# Calculated Poisson's ratio and elastic constant C44 across crystals of four elements

The table lists the Poisson's ratio and elastic constant C44 of 10 crystals of four elements, which we calculate with MACE-MPA-0 in MACE.

```json
[
  {"crystal": "Ba2SrRuO6", "structure": "R-3", "Poisson's ratio": 0.43, "C44 (GPa)": 22.5},
  {"crystal": "LaTaSi2O8", "structure": "I-4", "Poisson's ratio": 0.39, "C44 (GPa)": 12.5},
  {"crystal": "BaNb2SnO6", "structure": "P4/mmm", "Poisson's ratio": 0.37, "C44 (GPa)": 28.4},
  {"crystal": "In2CuBiSe2", "structure": "I-4m2", "Poisson's ratio": 0.35, "C44 (GPa)": 21.7},
  {"crystal": "TiCo2PdSi8", "structure": "P4/mmm", "Poisson's ratio": 0.34, "C44 (GPa)": 73.5},
  {"crystal": "BaSrRu2O6", "structure": "Fm-3m", "Poisson's ratio": 0.34, "C44 (GPa)": 70.6},
  {"crystal": "Al3Ga2InP6", "structure": "P31m", "Poisson's ratio": 0.29, "C44 (GPa)": 36.1},
  {"crystal": "Ba2SnPbO6", "structure": "Fm-3m", "Poisson's ratio": 0.26, "C44 (GPa)": 60.8},
  {"crystal": "Mg4TiSiO8", "structure": "F-43m", "Poisson's ratio": 0.26, "C44 (GPa)": 98.9},
  {"crystal": "Hf2TaC2N", "structure": "P-3m1", "Poisson's ratio": 0.23, "C44 (GPa)": 200.5}
]
```

The table places Hf2TaC2N at the top in elastic constant C44, with 200.5 GPa, and LaTaSi2O8 at the bottom, with 12.5 GPa. A higher elastic constant C44 tends to go with a lower Poisson's ratio in this set. TiCo2PdSi8 and Ba2SnPbO6 run against this tendency: TiCo2PdSi8 has the higher elastic constant C44 of the two (73.5 GPa against 60.8 GPa), yet its Poisson's ratio, 0.34, is higher than that of Ba2SnPbO6, 0.26.